## Band gap, mean nearest-neighbour distance and net spin moment per atom for a set of crystals of space group P6_3mc

This table gives calculated values of band gap, mean nearest-neighbour distance and net spin moment per atom for 6 crystals of space group P6_3mc. The calculations were done with PBEsol in VASP.

```
crystal  band gap (eV)  mean nearest-neighbour distance (Å)  net moment per atom (μB)
NdAuPb             0.0                                 2.94                       1.1
SmAuSn             0.0                                 2.90                       1.9
NdCuSn             0.0                                 2.79                       1.1
DyAuGe             0.0                                 2.73                       1.6
BaMnO3             0.0                                 2.09                       0.6
MgCu4O5            0.0                                 1.93                       0.0
```

The largest mean nearest-neighbour distance in this table is that of NdAuPb, 2.94 Å, while the smallest is that of MgCu4O5, 1.93 Å. Broadly speaking, where the net spin moment per atom is larger, the mean nearest-neighbour distance is larger as well. Not every pair follows this. The mean nearest-neighbour distance of DyAuGe (2.73 Å) is smaller than that of NdAuPb (2.94 Å), even though DyAuGe has a larger net spin moment per atom, 1.6 μB against 1.1 μB.